Calculated surface energy and mean nearest-neighbour distance of films with (111) faces

The following entries cover 10 films with (111) faces. Their surface energy and mean nearest-neighbour distance are calculated values, obtained with PET-OMat-S in UPET 0.3.1.

```
crystal     crystal structure    film  surface energy (J/m²)  mean nearest-neighbour distance (Å)
CoSi2(111)           fluorite  18.6 Å                   1.28                                 2.31
Fe(111)                   bcc  10.5 Å                   2.77                                 2.40
Ni(111)                   fcc   4.0 Å                   2.02                                 2.42
MnNi3(111)         Cu3Au type   4.1 Å                   2.01                                 2.45
Ni3Pt(111)         Cu3Au type   8.4 Å                   1.83                                 2.54
Cu(111)                   fcc  10.3 Å                   1.42                                 2.55
Mg2Ge(111)       antifluorite  14.7 Å                   0.56                                 2.75
Pd(111)                   fcc  13.7 Å                   1.27                                 2.78
ScAl3(111)         Cu3Au type   9.4 Å                   1.13                                 2.87
Ba2Si(111)       antifluorite   4.6 Å                   0.28                                 3.53
```

The surface energy ranges from 0.28 J/m² for Ba2Si(111) to 2.77 J/m² for Fe(111). There is a general tendency for the surface energy to be lower in crystals with a larger mean nearest-neighbour distance. The tendency does not hold for MnNi3(111) and CoSi2(111). With a mean nearest-neighbour distance of 2.45 Å, MnNi3(111) exceeds CoSi2(111) (2.31 Å), while its surface energy of 2.01 J/m² is higher than the 1.28 J/m² of CoSi2(111).